**Density, volume per atom and formation energy for a set of crystals of three elements**

The table covers 17 crystals of three elements. Each row gives density, volume per atom and formation energy as calculated with r2SCAN, using VASP.

```
crystal   structure  density (g/cm³)  volume per atom (Å³)  formation energy (eV/atom)
V5SiB2       I4/mcm            5.696                 11.09                     -0.7532
Nb3Co2Cu     P4/mmm            8.990                 14.16                      0.0684
NbRu6Mo      P4/mmm           11.535                 14.31                     -0.0790
Al5CuIr          Cm            6.192                 14.97                     -0.3599
LaNi2Si2     I4/mmm            6.388                 16.25                     -0.7887
KHF2           R-3m            1.918                 16.91                     -2.4185
MgZn3S4          Pm            3.565                 20.30                     -1.1401
LiAsSe2          Cc            4.413                 22.56                     -0.6506
Mg5Se2S3      I-4m2            2.604                 23.96                     -1.5746
HfGeO4        P-6m2            3.477                 25.08                     -2.6466
SiPbAs2       I-42d            6.345                 25.20                     -0.0218
InAu2Bi3     P4/mmm           12.171                 25.82                      0.1415
GaInBi2        R-3m            8.817                 28.37                      0.0950
Pb4CI4       I4/mmm            7.769                 32.02                     -0.0185
K2PtI6        Fm-3m            4.801                 39.77                     -1.0333
Tl2SnI6       Fm-3m            5.736                 41.46                     -0.6830
Ba2CuTe3        P-6            4.112                 48.53                     -0.9904
```

The formation energy and the density mostly go together. A higher formation energy usually comes with a higher density. LiAsSe2 and LaNi2Si2 go against this: LiAsSe2 has the higher formation energy (-0.6506 eV/atom against -0.7887 eV/atom), yet its density is lower, 4.413 g/cm³ against 6.388 g/cm³. The density is highest for InAu2Bi3, at 12.171 g/cm³, and lowest for KHF2, at 1.918 g/cm³.